# Results for crystals that contain aluminium: volume per atom, minimum optical phonon frequency and density

In the table, calculated values of the volume per atom, minimum optical phonon frequency and density are given for 10 crystals that contain aluminium. The calculations were performed with CP2K 2026.2 at the rev-vdW-DF2 level.

```
crystal,structure,volume per atom (Å³),min. optical phonon at Γ (cm⁻¹),density (g/cm³)
AlInP2,P-4m2,23.3,97.41,3.628
Al2TeSe,R3m,28.4,56.25,3.803
TiAl,P4/mmm,16.1,255.37,3.856
ScAlN2,R-3m,9.9,214.57,4.193
AlInAs2,P-4m2,26.2,65.55,4.617
BaAl2Te4,I422,35.7,28.57,4.665
AlIn2As3,I-4m2,27.4,46.28,4.868
Ti2AlMo,Heusler,15.9,164.19,5.727
AlInBi2,P-4m2,36.7,29.54,6.333
LaYAl4Rh6,P6/mmm,17.3,18.64,7.617
```

The highest minimum optical phonon frequency in the table is found for TiAl (255.37 cm⁻¹), and the lowest for LaYAl4Rh6 (18.64 cm⁻¹). Crystals with a larger volume per atom tend to have a lower minimum optical phonon frequency. Al2TeSe goes against this: its volume per atom is larger than that of LaYAl4Rh6 (28.4 Å³ against 17.3 Å³), yet its minimum optical phonon frequency is higher (56.25 cm⁻¹ against 18.64 cm⁻¹).